# Values of minimum optical phonon frequency, band gap, mean nearest-neighbour distance and lattice parameter c for crystals of space group P4/nmm that contain sulfur

Each row of the table is one of 6 crystals of space group P4/nmm that contain sulfur. The columns hold minimum optical phonon frequency, band gap, mean nearest-neighbour distance and lattice parameter c, and these were computed in VASP with r2SCAN.

| crystal | min. optical phonon at Γ (cm⁻¹) | band gap (eV) | mean nearest-neighbour distance (Å) | c (Å) |
|---|---|---|---|---|
| ThSbS | 60.2 | 0.0 | 2.90 | 8.581 |
| WS3 | -114.9 | 0.0 | 2.21 | 6.000 |
| ZrSiS | 130.9 | 0.0 | 2.61 | 8.144 |
| LaCuSO | 75.5 | 2.0 | 2.38 | 8.530 |
| RbKS | 46.0 | 2.7 | 3.17 | 8.139 |
| LaSCl | -49.0 | 3.2 | 2.83 | 7.052 |

- For the minimum optical phonon frequency, the two ends of the range are ZrSiS and WS3. ZrSiS sits at the top with 130.9 cm⁻¹, and WS3 sits at the bottom with -114.9 cm⁻¹.
- Compare the columns for minimum optical phonon frequency and lattice parameter c. Where the minimum optical phonon frequency is higher, the lattice parameter c is mostly larger too.
- The tendency does not hold everywhere. Take ZrSiS and ThSbS. The minimum optical phonon frequency of ZrSiS is 130.9 cm⁻¹ and that of ThSbS is 60.2 cm⁻¹, so ZrSiS has the higher minimum optical phonon frequency. Even so, the lattice parameter c of ZrSiS is smaller than that of ThSbS, 8.144 Å compared with 8.581 Å.

In this table, a negative phonon frequency stands for an imaginary one. An imaginary frequency means the structure is not stable in this form.